## Net spin moment per atom and formation energy for a set of crystals of three elements

For 9 crystals of three elements, the net spin moment per atom and formation energy were calculated with r2SCAN using GPAW 26.7.0. The values are given below.

```
crystal,net moment per atom (μB),formation energy (eV/atom)
MnCo2Pb (Heusler),1.4,0.1747
GaFeCo2 (Heusler),1.3,-0.2635
CoNiPt2 (P3m1),0.9,-0.0191
CrHO2 (Pnma),0.8,-1.9068
RbVBr3 (P6_3/mmc),0.6,-1.7129
Co3NiSi2 (Pm),0.4,-0.3716
MnW3B8 (Pm),0.2,-0.3049
RbV2O5 (Pmmn),0.1,-2.5538
CdFe2O4 (I4_1/amd),0.0,-1.4992
```

- The largest net spin moment per atom in the table is found for MnCo2Pb (1.4 μB), and the smallest net spin moment per atom for CdFe2O4 (0.0 μB).
- A larger net spin moment per atom mostly goes together with a higher formation energy in this table.
- Exceptions exist, such as CrHO2 compared with MnW3B8. The net spin moment per atom of CrHO2 (0.8 μB) is larger than that of MnW3B8 (0.2 μB), but its formation energy (−1.9068 eV/atom) is lower than −0.3049 eV/atom.
- When only the 4 crystals that contain cobalt are considered, the mean net spin moment per atom is 1.0 μB. The rest average 0.3 μB.